# Band gaps across crystals that contain gallium

Calculations with r2SCAN in VASP 6.6.1 supplied the band gaps for the 7 crystals that contain gallium listed here. The geometries were not optimised in these calculations but taken from an earlier relaxation with PBE+D3(BJ). Unlike the other columns, the mean atomic mass was not calculated but derived from each formula.

| crystal | structure | mean atomic mass (u) | band gap (eV) |
|---|---|---|---|
| GaTlTeSe | P-6m2 | 120.2 | 0.0 |
| GaB3PN3 | Cm | 21.9 | 1.4 |
| Ga3InS4 | P3m1 | 56.5 | 1.7 |
| La3Sc2GaTe9 | P31m | 115.0 | 0.8 |
| Ga3AlN4 | Pmm2 | 36.5 | 1.7 |
| GaInTe2 | P-6m2 | 109.9 | 0.5 |
| GaAuSe2 | P-6m2 | 106.2 | 0.0 |

- As a rule, though not without exceptions, the mean atomic mass falls as the band gap rises.
- One departure from the rule concerns La3Sc2GaTe9 and GaAuSe2. Although La3Sc2GaTe9 has the larger band gap (0.8 eV, compared with 0.0 eV), its mean atomic mass of 115.0 u is higher than the 106.2 u of GaAuSe2.
- Those 3 crystals that contain tellurium average 0.4 eV in band gap, while the remaining ones average 1.2 eV.